The table below lists the elastic constant C11 and volume per atom of 15 crystals that contain aluminium, all calculated with PET-OMAD-S in UPET 0.3.1.

```
crystal,C11 (GPa),volume per atom (Å³)
CaAl2Te4 (P-42m),37.1,35.72
AlPS4 (I-4),44.0,22.01
Mg2AlAgTe4 (I-42m),52.9,31.65
Al3In2As3P2 (R3m),115.5,23.87
ScAlCu2 (Heusler),142.0,14.37
CaAlSiH (P3m1),143.2,16.73
AlNi (R-3m),218.2,12.22
NbAl7Rh3W (P312),239.5,14.79
Al10WMo (P312),245.6,15.12
Ti3AlC (Pm-3m),308.2,14.19
Y6ScAlN8 (R-3m),314.6,13.13
ScAlO3 (R3c),371.5,9.75
Sc6AlN7 (R-3m),413.5,10.72
NbAlC2 (P-6m2),419.2,10.70
AlB3N4 (P-43m),535.1,6.97
```

There is a general tendency for a larger volume per atom to come with a lower elastic constant C11, with some exceptions. Not every crystal fits, though. Al10WMo has a volume per atom of 15.12 Å³ against 14.37 Å³ for ScAlCu2, but its elastic constant C11, at 245.6 GPa, is higher than the 142.0 GPa of ScAlCu2.

Ti3AlC does not follow the tendency either. Its volume per atom of 14.19 Å³ is larger than the 12.22 Å³ of AlNi, while its elastic constant C11 of 308.2 GPa is higher than that of AlNi, which is 218.2 GPa. The volume per atom spans from 6.97 Å³ for AlB3N4 up to 35.72 Å³ for CaAl2Te4.